For 14 crystals of space group Cm, the effective electron mass and formation energy were calculated with PBEsol using Quantum ESPRESSO, and the results are given below. The mean atomic mass is not a calculated result but follows from the formula.

| crystal | electron mass (mₑ) | mean atomic mass (u) | formation energy (eV/atom) |
|---|---|---|---|
| RbGeI2Br | 0.254 | 98 | -1.0389 |
| Cd2TeS | 0.064 | 96 | -0.4786 |
| Cd6TeSe2S3 | 0.072 | 88 | -0.5424 |
| Cs6ZnSnS6 | 0.423 | 84 | -1.0853 |
| RbKSe3 | 0.520 | 72 | -0.7932 |
| Mg4Te3S | 0.236 | 64 | -0.9389 |
| Ga7SbAs2P4 | 0.066 | 63 | -0.3154 |
| Y2AlIn3N6 | 0.103 | 53 | -0.6855 |
| LaSb3O8 | 1.440 | 53 | -1.8134 |
| La2ScAlO6 | 0.640 | 45 | -3.3640 |
| Ga4P3F3 | 0.162 | 43 | -1.2045 |
| MgZn2CdO4 | 0.162 | 41 | -1.6302 |
| Al3GaIn2N6 | 0.201 | 39 | -0.8148 |
| AlInO3 | 0.267 | 38 | -2.2415 |

A larger effective electron mass is, as a rule, accompanied by a lower formation energy. RbKSe3 departs from this pattern relative to MgZn2CdO4. Its effective electron mass is larger, 0.520 mₑ against 0.162 mₑ, while its formation energy is higher, -0.7932 eV/atom against -1.6302 eV/atom. The largest effective electron mass in the table belongs to LaSb3O8, at 1.440 mₑ, and the smallest to Cd2TeS, at 0.064 mₑ.